# The transverse speed of sound, shear modulus, Poisson's ratio and mean nearest-neighbour distance of crystals of two elements

Calculations with PBEsol, performed in VASP 6.6.1, provide the transverse speed of sound, shear modulus, Poisson's ratio and mean nearest-neighbour distance of 12 crystals of two elements, which are shown in the table.

| crystal | structure | transverse speed of sound (km/s) | shear modulus (GPa) | Poisson's ratio | mean nearest-neighbour distance (Å) |
|---|---|---|---|---|---|
| Zn3Pb | Cu3Au type | 0.873 | 6.73 | 0.44 | 2.993 |
| PdBi | NiAs type | 1.484 | 26.07 | 0.39 | 2.821 |
| Mg3Bi2 | C2/m | 1.623 | 15.60 | 0.33 | 2.954 |
| BaTe3 | P-42_1m | 1.760 | 20.05 | 0.25 | 3.115 |
| CuSe | rock salt | 2.218 | 36.12 | 0.35 | 2.526 |
| TiCu | CsCl type | 2.551 | 42.82 | 0.36 | 2.634 |
| AlSb | zinc blende | 2.615 | 28.78 | 0.27 | 2.671 |
| BeTe | wurtzite | 2.807 | 40.49 | 0.22 | 2.427 |
| Ti2Zn | P6_3/mmc | 2.902 | 48.42 | 0.32 | 2.617 |
| SnO2 | Pbcn | 3.407 | 80.89 | 0.31 | 2.043 |
| TiNi3 | Cu3Au type | 3.597 | 106.84 | 0.29 | 2.516 |
| Li2O | antifluorite | 5.937 | 72.54 | 0.17 | 1.986 |

A higher transverse speed of sound usually goes together with a smaller mean nearest-neighbour distance in this table. The comparison of BaTe3 with PdBi runs against this pattern. Although BaTe3 has a higher transverse speed of sound (1.760 km/s versus 1.484 km/s), its mean nearest-neighbour distance of 3.115 Å is larger than that of PdBi (2.821 Å). In this set, BaTe3 stands at the top in mean nearest-neighbour distance, with 3.115 Å, and Li2O at the bottom, with 1.986 Å.